### Calculated change in volume per atom and distance to the site's neighbours for point defects in crystals that contain titanium

For 15 point defects in crystals that contain titanium the table gives change in volume per atom and distance to the site's neighbours, each value calculated at the PBEsol level with the unnamed plane-wave code.

<table>
<tr><th>crystal</th><th>crystal structure</th><th>defect</th><th>change in volume (%)</th><th>mean distance to neighbours (Å)</th></tr>
<tr><td>Zr3TiPt4Si4</td><td>Pm</td><td>Ni-doped, cell of 24 atoms</td><td>−1.16</td><td>2.75</td></tr>
<tr><td>Ti4NbAl2C3</td><td>R3m</td><td>6.25% V</td><td>−0.85</td><td>2.03</td></tr>
<tr><td>Ti2GaN</td><td>P6_3/mmc</td><td>Fe-doped, cell of 32 atoms</td><td>−0.67</td><td>2.85</td></tr>
<tr><td>Ti3Ga</td><td>P6_3/mmc</td><td>W-doped, cell of 24 atoms</td><td>−0.36</td><td>2.80</td></tr>
<tr><td>TiAlCu2</td><td>Heusler</td><td>Ta-doped, cell of 32 atoms</td><td>0.50</td><td>2.61</td></tr>
<tr><td>ZrHf4Ti2IrSi8</td><td>Pm</td><td>Al-doped, cell of 32 atoms</td><td>0.58</td><td>2.67</td></tr>
<tr><td>TiNbSi4</td><td>F222</td><td>Hf-doped, cell of 36 atoms</td><td>1.06</td><td>2.87</td></tr>
<tr><td>TiSe</td><td>NiAs type</td><td>Zr-doped, cell of 36 atoms</td><td>1.08</td><td>2.64</td></tr>
<tr><td>Ti3Al2Ni3</td><td>Pm</td><td>16.7% Cu</td><td>1.23</td><td>2.78</td></tr>
<tr><td>Ti8C5</td><td>R-3m</td><td>B-doped, cell of 26 atoms</td><td>1.29</td><td>2.20</td></tr>
<tr><td>Sr3Ti2O7</td><td>I4/mmm</td><td>Zr-doped, cell of 48 atoms</td><td>2.00</td><td>2.04</td></tr>
<tr><td>Ti5Se4</td><td>I4/m</td><td>Sn-doped, cell of 27 atoms</td><td>2.61</td><td>2.82</td></tr>
<tr><td>Ti3NbO8</td><td>Cmmm</td><td>In-doped, cell of 24 atoms</td><td>2.73</td><td>2.13</td></tr>
<tr><td>ZrTi3N4</td><td>C2/m</td><td>16.7% Pb</td><td>9.88</td><td>2.40</td></tr>
<tr><td>Ti2AlN</td><td>P6_3/mmc</td><td>25% Pb</td><td>18.91</td><td>3.07</td></tr>
</table>

Knowing the distance to the site's neighbours of a crystal here doesn't tell you much about its change in volume per atom, since the two aren't related in any obvious way. Ti2AlN with 25% Pb comes out with the largest distance to the site's neighbours in the table, 3.07 Å, while Ti4NbAl2C3 with 6.25% V has the smallest, 2.03 Å.